**Densities of states near the Fermi level across crystals that contain mercury**

The table lists densities of states near the Fermi level for 19 crystals that contain mercury, calculated with PBE in VASP 6.6.1. The mean atomic mass column follows directly from each formula and was not calculated.

\begin{tabular}{lrr}
\hline
crystal & DOS within 0.2 eV of the Fermi level (states/eV per atom) & mean atomic mass (u) \\
\hline
PrHg2 (P6/mmm) & 1.909 & 181 \\
Lu6AuHg (Pm-3) & 1.172 & 181 \\
GdCdHgPt (F-43m) & 0.599 & 166 \\
Hg5Te4S (I4/mmm) & 0.593 & 155 \\
Ca2Hg3Si (R-3m) & 0.509 & 118 \\
HgPd (P2\_13) & 0.428 & 154 \\
Ba3Hg3As2P (P-6) & 0.417 & 133 \\
HgSnTeS (R3m) & 0.412 & 120 \\
MgHg (R-3m) & 0.404 & 112 \\
Hg2SbBr (P3m1) & 0.362 & 151 \\
Cu2Hg2N (P4/mmm) & 0.358 & 108 \\
HgPb2TeS2 (I4mm) & 0.325 & 134 \\
Hg3Bi2 (P-3m1) & 0.318 & 204 \\
Ag2Hg (P6\_3/mmc) & 0.311 & 139 \\
LiHgSnSb2 (P-4m2) & 0.301 & 114 \\
Ti2HgC2 (P4mm) & 0.289 & 64 \\
NaHgCl2 (P4/mmm) & 0.260 & 74 \\
AgHgO (half-Heusler) & 0.258 & 108 \\
CdHgO2 (P4/mmm) & 0.170 & 86 \\
\hline
\end{tabular}

Where the density of states near the Fermi level is higher, the mean atomic mass is mostly higher as well. Ca2Hg3Si departs from this. Its density of states near the Fermi level is higher than that of Hg3Bi2 (0.509 states/eV per atom against 0.318 states/eV per atom), yet its mean atomic mass is lower (118 u against 204 u). PrHg2 has the highest density of states near the Fermi level in the table, 1.909 states/eV per atom. The lowest density of states near the Fermi level, 0.170 states/eV per atom, belongs to CdHgO2.